The values in this table come from PET-OMAD-S calculations in UPET and cover the c-axis lattice thermal conductivity at 300 K, bulk modulus, elastic constant C33 and entropy at 298 K of 12 crystals that contain tellurium.

```
crystal   structure  c-axis lattice thermal conductivity at 300 K (W/(m K))  bulk modulus (GPa)  C33 (GPa)  entropy at 298 K (J/(K·mol of atoms))
Zn2TeS          R3m                                                    9.00               58.06        108                                   35.7
MgTe       wurtzite                                                    9.39               36.25         60                                   39.1
MgZnTe2       P-4m2                                                    9.12               41.11         57                                   40.2
MgZn2Te3       P3m1                                                    9.56               43.00         79                                   40.6
ZnTe       wurtzite                                                   18.60               48.28         94                                   41.1
Cd2TeS        P-4m2                                                    3.63               48.22         61                                   42.3
Cd2TeS          R3m                                                    4.06               47.07         80                                   42.4
GeTe            R3m                                                    5.70               40.05         47                                   44.0
GaAgTe2       I-42d                                                    2.00               45.96         58                                   44.5
MgCd2Te3       P3m1                                                    4.27               38.50         61                                   45.0
YTlTe2         R-3m                                                    1.11               35.31         54                                   50.1
HgCdTe2        P3m1                                                    1.23               39.53         66                                   51.5
```

- The table shows a tendency for the entropy at 298 K to decrease as the c-axis lattice thermal conductivity at 300 K increases.
- The tendency does not hold between ZnTe and Zn2TeS: the c-axis lattice thermal conductivity at 300 K is 18.60 W/(m K) for ZnTe and 9.00 W/(m K) for Zn2TeS, but the entropy at 298 K is 41.1 J/(K·mol of atoms) for ZnTe and 35.7 J/(K·mol of atoms) for Zn2TeS, so ZnTe has the higher entropy at 298 K.
- The 4 crystals that contain zinc have a mean c-axis lattice thermal conductivity at 300 K of 11.57 W/(m K), the others a mean of 3.92 W/(m K).